## Minimum optical phonon frequency and density in a set of crystals of space group Imm2 that contain germanium

Below are the minimum optical phonon frequency and density of 8 crystals of space group Imm2 that contain germanium. They were calculated with SevenNet-0. The program was SevenNet.

```json
[
  {"crystal": "SiGe5", "min. optical phonon at Γ (cm⁻¹)": 70, "density (g/cm³)": 4.71},
  {"crystal": "Si3Ge5Sn2", "min. optical phonon at Γ (cm⁻¹)": 46, "density (g/cm³)": 4.62},
  {"crystal": "HfWSiGeO8", "min. optical phonon at Γ (cm⁻¹)": 70, "density (g/cm³)": 7.71},
  {"crystal": "NbW3Si7Ge", "min. optical phonon at Γ (cm⁻¹)": 72, "density (g/cm³)": 8.87},
  {"crystal": "ZrHfSiGeO8", "min. optical phonon at Γ (cm⁻¹)": 47, "density (g/cm³)": 6.34},
  {"crystal": "HfSiGeSnO8", "min. optical phonon at Γ (cm⁻¹)": 67, "density (g/cm³)": 6.81},
  {"crystal": "HfSiGePbO8", "min. optical phonon at Γ (cm⁻¹)": 49, "density (g/cm³)": 7.67},
  {"crystal": "Si4Ge5Sn", "min. optical phonon at Γ (cm⁻¹)": 48, "density (g/cm³)": 4.25}
]
```

In most cases, the crystal with the higher minimum optical phonon frequency also has the higher density. SiGe5 and HfSiGePbO8 go against this tendency. The minimum optical phonon frequency of SiGe5 is higher, at 70 cm⁻¹ against 49 cm⁻¹. Yet its density is lower, at 4.71 g/cm³ against 7.67 g/cm³.